### Table of surface energy, mean nearest-neighbour distance and density of states near the Fermi level for films that contain aluminium

Here are calculated surface energy, mean nearest-neighbour distance and density of states near the Fermi level for 10 films that contain aluminium. The calculations were done with PBEsol in GPAW.

```
crystal,crystal structure,film,surface energy (J/m²),mean nearest-neighbour distance (Å),DOS within 0.2 eV of the Fermi level (states/eV per atom)
NaAlSi(100),P4/nmm,6.2 Å,0.8,2.7058,0.332
Al3CuAg(11-20),P3m1,4.2 Å,1.0,2.5512,0.338
AlPt(110),CsCl type,6.5 Å,1.2,2.6001,0.419
AlAg(11-20),WC type,8.8 Å,1.1,2.6760,0.419
YAl2Ge2(11-20),P-3m1,4.2 Å,1.1,2.5978,0.466
YAlSi(100),Cmcm,4.0 Å,1.4,2.6467,0.491
AlCo(110),CsCl type,10.0 Å,2.4,2.4220,0.605
BaAlSi(11-20),P-6m2,10.7 Å,0.9,2.7947,0.634
Al3CoNi2(10-10),P-3m1,10.5 Å,2.3,2.4075,0.653
Al5CoNi(010),Cm,4.2 Å,1.5,2.4148,0.735
```

Mean nearest-neighbour distance ranges from 2.4075 Å for Al3CoNi2(10-10) up to 2.7947 Å for BaAlSi(11-20). On the whole, surface energy falls as mean nearest-neighbour distance rises in this table, with some exceptions. One case against the trend: for YAlSi(100) the mean nearest-neighbour distance is 2.6467 Å and the surface energy is 1.4 J/m², for Al3CuAg(11-20) the mean nearest-neighbour distance is 2.5512 Å and the surface energy is 1.0 J/m². The larger mean nearest-neighbour distance here comes with the higher surface energy. The mean nearest-neighbour distance hardly separates AlCo(110) (2.4220 Å) from Al5CoNi(010) (2.4148 Å). The surface energy does: 2.4 J/m² against 1.5 J/m².